Collected here are 20 crystals of two elements together with their product of resistivity and mean free path and density of states near the Fermi level, as calculated in FLEUR MaX-R8.1 with PBE. The crystal structures had been relaxed beforehand with a different method, PBEsol. The mean atomic mass needs no calculation of the crystal, since it follows from the formula alone.

```json
[
  {"crystal": "RuSi", "structure": "CsCl type", "mean atomic mass (u)": 65, "resistivity × mean free path (×10⁻¹⁶ Ω m²)": 17.197, "DOS within 0.2 eV of the Fermi level (states/eV per atom)": 0.1},
  {"crystal": "ScP", "structure": "rock salt", "mean atomic mass (u)": 38, "resistivity × mean free path (×10⁻¹⁶ Ω m²)": 36.151, "DOS within 0.2 eV of the Fermi level (states/eV per atom)": 0.1},
  {"crystal": "TaAs", "structure": "WC type", "mean atomic mass (u)": 128, "resistivity × mean free path (×10⁻¹⁶ Ω m²)": 64.533, "DOS within 0.2 eV of the Fermi level (states/eV per atom)": 0.1},
  {"crystal": "HfC", "structure": "rock salt", "mean atomic mass (u)": 95, "resistivity × mean free path (×10⁻¹⁶ Ω m²)": 27.106, "DOS within 0.2 eV of the Fermi level (states/eV per atom)": 0.1},
  {"crystal": "TiSi", "structure": "rock salt", "mean atomic mass (u)": 38, "resistivity × mean free path (×10⁻¹⁶ Ω m²)": 35.241, "DOS within 0.2 eV of the Fermi level (states/eV per atom)": 0.3},
  {"crystal": "TaC", "structure": "rock salt", "mean atomic mass (u)": 96, "resistivity × mean free path (×10⁻¹⁶ Ω m²)": 6.931, "DOS within 0.2 eV of the Fermi level (states/eV per atom)": 0.3},
  {"crystal": "LiPd", "structure": "WC type", "mean atomic mass (u)": 57, "resistivity × mean free path (×10⁻¹⁶ Ω m²)": 10.434, "DOS within 0.2 eV of the Fermi level (states/eV per atom)": 0.3},
  {"crystal": "MoP", "structure": "WC type", "mean atomic mass (u)": 63, "resistivity × mean free path (×10⁻¹⁶ Ω m²)": 11.111, "DOS within 0.2 eV of the Fermi level (states/eV per atom)": 0.4},
  {"crystal": "CaPd", "structure": "CsCl type", "mean atomic mass (u)": 73, "resistivity × mean free path (×10⁻¹⁶ Ω m²)": 16.308, "DOS within 0.2 eV of the Fermi level (states/eV per atom)": 0.4},
  {"crystal": "NiH", "structure": "rock salt", "mean atomic mass (u)": 30, "resistivity × mean free path (×10⁻¹⁶ Ω m²)": 6.907, "DOS within 0.2 eV of the Fermi level (states/eV per atom)": 0.4},
  {"crystal": "GaNi", "structure": "CsCl type", "mean atomic mass (u)": 64, "resistivity × mean free path (×10⁻¹⁶ Ω m²)": 7.071, "DOS within 0.2 eV of the Fermi level (states/eV per atom)": 0.4},
  {"crystal": "ScS", "structure": "rock salt", "mean atomic mass (u)": 39, "resistivity × mean free path (×10⁻¹⁶ Ω m²)": 8.464, "DOS within 0.2 eV of the Fermi level (states/eV per atom)": 0.5},
  {"crystal": "WMo", "structure": "CsCl type", "mean atomic mass (u)": 140, "resistivity × mean free path (×10⁻¹⁶ Ω m²)": 7.073, "DOS within 0.2 eV of the Fermi level (states/eV per atom)": 0.5},
  {"crystal": "CaHg", "structure": "CsCl type", "mean atomic mass (u)": 120, "resistivity × mean free path (×10⁻¹⁶ Ω m²)": 10.574, "DOS within 0.2 eV of the Fermi level (states/eV per atom)": 0.6},
  {"crystal": "YCu", "structure": "CsCl type", "mean atomic mass (u)": 76, "resistivity × mean free path (×10⁻¹⁶ Ω m²)": 11.157, "DOS within 0.2 eV of the Fermi level (states/eV per atom)": 0.6},
  {"crystal": "GaCo", "structure": "CsCl type", "mean atomic mass (u)": 64, "resistivity × mean free path (×10⁻¹⁶ Ω m²)": 13.971, "DOS within 0.2 eV of the Fermi level (states/eV per atom)": 0.6},
  {"crystal": "ScPt", "structure": "CsCl type", "mean atomic mass (u)": 120, "resistivity × mean free path (×10⁻¹⁶ Ω m²)": 7.163, "DOS within 0.2 eV of the Fermi level (states/eV per atom)": 0.6},
  {"crystal": "NiCu", "structure": "R-3m", "mean atomic mass (u)": 61, "resistivity × mean free path (×10⁻¹⁶ Ω m²)": 6.796, "DOS within 0.2 eV of the Fermi level (states/eV per atom)": 0.8},
  {"crystal": "TaNb", "structure": "CsCl type", "mean atomic mass (u)": 137, "resistivity × mean free path (×10⁻¹⁶ Ω m²)": 3.961, "DOS within 0.2 eV of the Fermi level (states/eV per atom)": 1.4},
  {"crystal": "VRu", "structure": "CsCl type", "mean atomic mass (u)": 76, "resistivity × mean free path (×10⁻¹⁶ Ω m²)": 5.020, "DOS within 0.2 eV of the Fermi level (states/eV per atom)": 1.5}
]
```

The density of states near the Fermi level and the product of resistivity and mean free path largely run against each other: a higher density of states near the Fermi level usually comes with a smaller product of resistivity and mean free path. GaCo and TaC provide a counterexample. The density of states near the Fermi level of GaCo is higher (0.6 states/eV per atom against 0.3 states/eV per atom), but the product of resistivity and mean free path of GaCo is larger (13.971 ×10⁻¹⁶ Ω m² against 6.931 ×10⁻¹⁶ Ω m²). The same departure appears when CaHg is set against NiH, since CaHg has the higher density of states near the Fermi level of the two (0.6 states/eV per atom versus 0.4 states/eV per atom) while its product of resistivity and mean free path is larger, at 10.574 ×10⁻¹⁶ Ω m² as opposed to 6.907 ×10⁻¹⁶ Ω m². The largest product of resistivity and mean free path belongs to TaAs (64.533 ×10⁻¹⁶ Ω m²) and the smallest to TaNb (3.961 ×10⁻¹⁶ Ω m²).